# Calculated formation energy, net spin moment per atom and volume per atom of crystals of space group Cmcm that contain lead

Here 10 crystals of space group Cmcm that contain lead are compared by their formation energy, net spin moment per atom and volume per atom, each value calculated with PBE+U as implemented in VASP 6.6.1. Whether every one of these crystals can actually be made is not shown by such calculations. Some exist only on paper.

| crystal | formation energy (eV/atom) | net moment per atom (μB) | volume per atom (Å³) |
|---|---|---|---|
| Y3VPbO8 | -3.22 | 0.00 | 14.55 |
| Gd3VPbO8 | -3.16 | 0.00 | 15.10 |
| Lu3CrPbO8 | -3.05 | 0.08 | 13.71 |
| La3MnPbO8 | -2.94 | 0.15 | 16.29 |
| La3FePbO8 | -2.85 | 0.39 | 15.73 |
| RbNiPbF7 | -2.46 | 0.00 | 15.77 |
| V2MnPb3O9 | -2.00 | 0.33 | 13.84 |
| GdPdPb2 | -0.39 | 0.00 | 26.27 |
| GdAu3Pb6 | -0.04 | 0.77 | 28.67 |
| EuIr3Pb6 | 0.02 | 0.00 | 26.09 |

No clear connection between formation energy and net spin moment per atom can be read from these values.